Unnamed-code calculations at the PBEsol level were carried out for 12 single layers, and the resulting mean nearest-neighbour distance and maximum atomic spin moment are tabulated below.

| crystal | mean nearest-neighbour distance (Å) | max. spin moment of an atom (μB) |
|---|---|---|
| FeCl2 | 2.4238 | 3.44 |
| LaNdSe6 | 2.8649 | 2.99 |
| CrBr3 | 2.4778 | 2.74 |
| Cr4Br3ClO4 | 2.1142 | 2.38 |
| Cr4BrCl3O4 | 2.0904 | 2.38 |
| CrClO | 2.0788 | 2.38 |
| NiPO3 | 1.6712 | 1.54 |
| VCr2Te4S2 | 2.4079 | 1.07 |
| VBiSb2Br2 | 2.6482 | 0.82 |
| RuPO3 | 1.6929 | 0.68 |
| LaCeTe6 | 3.1497 | 0.62 |
| VMoO5 | 1.7135 | 0.35 |

Among the crystals listed, FeCl2 has the largest maximum atomic spin moment, at 3.44 μB, and VMoO5 the smallest, at 0.35 μB. Within this set of crystals, the maximum atomic spin moment shows no evident dependence on the mean nearest-neighbour distance. The 3 crystals that contain vanadium have a mean maximum atomic spin moment of 0.75 μB, the others one of 2.13 μB.